This table covers 13 magnesium vacancies. The columns give defect formation energy and maximum gap near the Fermi level, calculated with r2SCAN using VASP 6.6.1.

| crystal | crystal structure | defect | defect formation energy (eV) | max. gap near the Fermi level (eV) |
|---|---|---|---|---|
| MgSiO3 | R3c | Mg vacancy, cell of 39 atoms | 8.965 | 6.0 |
| MgSiN2 | Pna2_1 | Mg vacancy, cell of 31 atoms | 6.543 | 3.9 |
| Mg6ZnCdO8 | P2/m | Mg vacancy (site 4 of 4), cell of 31 atoms | 9.044 | 3.2 |
| Mg3ZnS3O | Amm2 | Mg vacancy (next to 2 O), cell of 31 atoms | 5.789 | 3.0 |
| MgSe2O5 | Pbcn | Mg vacancy, cell of 31 atoms | 8.749 | 2.1 |
| MgSc2S4 | spinel | Mg vacancy, cell of 27 atoms | 6.035 | 2.1 |
| MgIn2O4 | spinel | Mg vacancy, cell of 27 atoms | 9.582 | 2.0 |
| Mg2Cd3Te3Se2 | Cm | Mg vacancy (next to 3 Se and 1 Te), cell of 29 atoms | 4.667 | 1.8 |
| Mg3P2 | P-3m1 | Mg vacancy (4-fold site), cell of 29 atoms | 3.470 | 1.8 |
| KMgScN2 | P-4m2 | Mg vacancy, cell of 39 atoms | 4.735 | 1.5 |
| MgZnSe2 | R-3m | Mg vacancy, cell of 27 atoms | 4.014 | 1.2 |
| Mg2TeSe | Pmn2_1 | Mg vacancy (next to 1 Se and 3 Te), cell of 31 atoms | 4.369 | 1.2 |
| Ba2MgP2 | Ibam | Mg vacancy, cell of 29 atoms | 2.955 | 1.1 |

For the maximum gap near the Fermi level, the Mg vacancy in Ba2MgP2 marks the low end of the table and the Mg vacancy in MgSiO3 the high end. Crystals with a higher defect formation energy mostly have a larger maximum gap near the Fermi level as well. The Mg vacancy in MgIn2O4 and the Mg vacancy in MgSiN2 go against the tendency. The defect formation energy is higher for the Mg vacancy in MgIn2O4, at 9.582 eV against 6.543 eV. Its maximum gap near the Fermi level is still smaller, at 2.0 eV against 3.9 eV. A similar defect formation energy does not mean a similar maximum gap near the Fermi level. The Mg vacancy in MgSiO3 and the Mg vacancy in Mg6ZnCdO8 have 8.965 eV and 9.044 eV, but 6.0 eV and 3.2 eV. For the 5 crystals that contain oxygen, the mean maximum gap near the Fermi level is 3.3 eV. For the rest it is 1.8 eV. The defects are neutral. Their energies are for atoms exchanged with the pure elements.